## Crystals of space group Pmmn that contain oxygen: shear modulus, longitudinal speed of sound and density

The shear modulus, longitudinal speed of sound and density given here for 9 crystals of space group Pmmn that contain oxygen are computed values. They come from MACE-MPA-0 calculations carried out with MACE.

| crystal | shear modulus (GPa) | longitudinal speed of sound (km/s) | density (g/cm³) |
|---|---|---|---|
| Gd4BiSbO4 | 32.6 | 3.8 | 8.21 |
| ScBO3 | 31.4 | 7.3 | 3.19 |
| MgCdO2 | 62.4 | 6.0 | 5.99 |
| RbNaO2 | 13.0 | 3.9 | 3.17 |
| SiGeSn2O8 | 99.5 | 7.3 | 6.03 |
| BaSrCuO3 | 46.6 | 5.1 | 5.75 |
| SiGe2SnO8 | 124.1 | 8.0 | 5.82 |
| TiSiGe2O8 | 139.0 | 8.9 | 5.09 |
| MgCo2O4 | 67.2 | 7.1 | 4.87 |

Crystals with a higher shear modulus tend to have a higher longitudinal speed of sound. The trend is not strict. Compare MgCdO2 with ScBO3. The shear modulus is 62.4 GPa for MgCdO2 and 31.4 GPa for ScBO3. The longitudinal speed of sound, however, is 6.0 km/s for MgCdO2 and 7.3 km/s for ScBO3, so that of MgCdO2 is lower. The 3 crystals that contain germanium have a mean shear modulus of 120.9 GPa. For the others, the mean is 42.2 GPa. Of all crystals listed, TiSiGe2O8 has the highest shear modulus (139.0 GPa). RbNaO2 has the lowest shear modulus (13.0 GPa).